# Calculated volume per atom, density and minimum direct gap of crystals that contain zinc

Using GPAW, the volume per atom, density and minimum direct gap of 8 crystals that contain zinc were calculated with PBEsol+D3(BJ). The results are set out in the table below. The mean atomic mass is not a result of the calculations. It follows directly from the chemical formula.

```
crystal,structure,volume per atom (Å³),density (g/cm³),minimum direct gap (eV),mean atomic mass (u)
MgZnO2,P-6m2,10.973,4.6,2.00,30.42
MgZnSe2,R3m,23.439,4.4,1.69,61.91
Zn3SeS2,P6_3mc,19.679,4.8,1.67,56.54
Zn2SeS,R3m,20.122,5.0,1.54,60.45
ZnCdTe2,P-4m2,29.593,6.1,0.99,108.25
ZnO,zinc blende,11.577,5.8,0.61,40.69
Zn2TeSe,R3m,24.167,5.8,0.61,84.33
ZnCu2GeS4,I-42m,17.778,4.6,0.50,49.17
```

No crystal in the table exceeds ZnCdTe2 in volume per atom, which reaches 29.593 Å³ there, and none falls below MgZnO2, at 10.973 Å³. Ranking the crystals by mean atomic mass or by volume per atom gives precisely the same sequence.